Below are 9 crystals with the cubic perovskite structure. For each one the table gives the mean nearest-neighbour distance, band gap, density of states near the Fermi level and formation energy, as calculated with r2SCAN in GPAW.

\begin{tabular}{lrrrr}
\hline
crystal & mean nearest-neighbour distance (Å) & band gap (eV) & DOS within 0.2 eV of the Fermi level (states/eV per atom) & formation energy (eV/atom) \\
\hline
CsInCl3 & 2.92 & 0.0 & 0.2 & -1.6843 \\
SrGeSe3 & 2.74 & 0.0 & 0.5 & -0.7793 \\
LaMnO3 & 2.12 & 0.0 & 0.1 & -2.9280 \\
YTiO3 & 2.09 & 0.0 & 0.4 & -3.2366 \\
CsCdH3 & 2.33 & 0.0 & 0.1 & -0.0598 \\
LaAuO3 & 2.25 & 0.0 & 0.1 & -1.4933 \\
CsNbS3 & 2.67 & 0.0 & 0.4 & -1.1692 \\
BaNbO3 & 2.22 & 0.0 & 0.3 & -3.1062 \\
LaCuO3 & 2.08 & 0.0 & 0.2 & -2.1981 \\
\hline
\end{tabular}

The largest mean nearest-neighbour distance in the table belongs to CsInCl3 (2.92 Å). The smallest mean nearest-neighbour distance belongs to LaCuO3 (2.08 Å). On the whole, mean nearest-neighbour distance and formation energy go together here: where the mean nearest-neighbour distance is larger, the formation energy is usually higher too. Exceptions exist. Take CsInCl3: its mean nearest-neighbour distance, 2.92 Å, is larger than that of CsCdH3, 2.33 Å. Yet its formation energy, -1.6843 eV/atom, is lower than that of CsCdH3, -0.0598 eV/atom. A similar mean nearest-neighbour distance does not guarantee a similar formation energy. For LaAuO3 the values are 2.25 Å and -1.4933 eV/atom, for BaNbO3 they are 2.22 Å and -3.1062 eV/atom.